Listed here are 9 crystals that contain oxygen together with their band gaps. The calculations used rSCAN as implemented in VASP. Before these calculations, all structures had been relaxed with PBE. The mean atomic mass is not a calculated result. It follows from the formula.

\begin{tabular}{lrr}
\hline
crystal & mean atomic mass (u) & band gap (eV) \\
\hline
CuAgO (Cmme) & 62.47 & 0.499 \\
ScInO3 (P6\_3/mmc) & 41.55 & 2.395 \\
GeSn3O8 (Pmmm) & 46.40 & 1.102 \\
PbTiO3 (Amm2) & 60.61 & 2.508 \\
ZrTiO4 (Pmmm) & 33.85 & 2.200 \\
SrMgTi2O6 (I4mm) & 30.37 & 2.928 \\
MgO (P6\_3/mmc) & 20.15 & 3.901 \\
NbSn2SbO6 (P4/mmm) & 54.81 & 0.000 \\
MgGa4CdO8 (F-43m) & 38.83 & 2.683 \\
\hline
\end{tabular}

At the top of the range in band gap stands MgO with 3.901 eV. At the bottom stands NbSn2SbO6 with 0.000 eV. Crystals with a higher mean atomic mass mostly have a smaller band gap. The trend does not hold for PbTiO3 and GeSn3O8. Although the mean atomic mass of PbTiO3 is higher (60.61 u versus 46.40 u), its band gap is larger (2.508 eV versus 1.102 eV). Such calculations leave open whether all of these crystals can be made, since some exist only on paper.